**Crystals of two elements: Young's modulus and extinction coefficient at 589 nm**

Here are 9 crystals of two elements. We calculated their Young's modulus and extinction coefficient at 589 nm with PBEsol, using VASP 6.6.1.

| crystal | structure | Young's modulus (GPa) | extinction coefficient at 589 nm |
|---|---|---|---|
| Ga2S3 | Cc | 61.56 | 0.06 |
| Nb3Si | Pm-3n | 238.04 | 3.74 |
| TiO2 | I4_1/amd | 155.84 | 0.00 |
| CaH2 | fluorite | 79.05 | 0.00 |
| ZnS | rock salt | 129.57 | 0.01 |
| AlN | wurtzite | 300.08 | 0.00 |
| GaAs | wurtzite | 106.56 | 0.64 |
| ZnSe | rock salt | 100.41 | 0.27 |
| Ta2O5 | C2/m | 65.30 | 0.00 |

Compare the extinction coefficient at 589 nm with the Young's modulus. There's no clear pattern in this table.